### Crystals that contain silicon: volume per atom, density and formation energy

The table lists the volume per atom, density and formation energy of 21 crystals that contain silicon, calculated with MACE-MPA-0 in MACE. The column of mean atomic mass follows from composition alone.

| crystal | volume per atom (Å³) | mean atomic mass (u) | density (g/cm³) | formation energy (eV/atom) |
|---|---|---|---|---|
| Zr3SiO8 (Cmmm) | 11.8 | 35.8 | 5.02 | -3.2055 |
| ZrHfTiSiO8 (Pmm2) | 18.0 | 39.5 | 3.65 | -3.1883 |
| SiO2 (Ima2) | 18.6 | 20.0 | 1.79 | -2.9755 |
| TiSiSn2O8 (P-1) | 10.8 | 36.8 | 5.64 | -2.3352 |
| SiGeSn2O8 (P-1) | 10.6 | 38.8 | 6.09 | -1.9916 |
| CdSiO3 (R32) | 10.5 | 37.7 | 5.97 | -1.9365 |
| LaCoSi (P4/nmm) | 19.8 | 75.3 | 6.30 | -0.6943 |
| MgAg2SiS4 (I-4) | 22.2 | 49.5 | 3.71 | -0.6570 |
| ZrNiSi2 (Pmn2_1) | 14.3 | 51.5 | 5.99 | -0.6393 |
| Pd2Pt2SiGe3 (Pm) | 16.2 | 106.1 | 10.88 | -0.4998 |
| ZrTaSi4 (P2) | 15.3 | 64.1 | 6.96 | -0.4790 |
| HfTiTaSi6 (P2) | 14.9 | 64.0 | 7.15 | -0.4763 |
| Ge2SiN4 (I-42d) | 11.1 | 32.8 | 4.91 | -0.3659 |
| CoNiOsSi6 (Imm2) | 14.0 | 52.9 | 6.28 | -0.3634 |
| Co3Si2 (P-6m2) | 12.0 | 46.6 | 6.46 | -0.3475 |
| NbSi4C5 (R3m) | 11.4 | 26.5 | 3.87 | -0.1343 |
| CaLi2Si (Pm-3m) | 20.2 | 20.5 | 1.68 | -0.0945 |
| Si4SnC5 (Imm2) | 11.6 | 29.1 | 4.18 | -0.0242 |
| SiGe5 (P3m1) | 22.8 | 65.2 | 4.75 | 0.0097 |
| ZnSiBiSb (I2_12_12_1) | 29.7 | 106.1 | 5.93 | 0.1320 |
| Si2Pb3C (I-4m2) | 25.8 | 115.0 | 7.39 | 0.8113 |

Crystals with a higher mean atomic mass tend to have a higher density. The tendency does not hold for SiGe5 and SiGeSn2O8. Although SiGe5 has the higher mean atomic mass, 65.2 u compared with 38.8 u, its density of 4.75 g/cm³ is lower than the 6.09 g/cm³ of SiGeSn2O8. The lower density of SiGe5 compared with SiGeSn2O8, despite its heavier atoms, follows from the larger volume per atom: 22.8 Å³ for SiGe5 and 10.6 Å³ for SiGeSn2O8.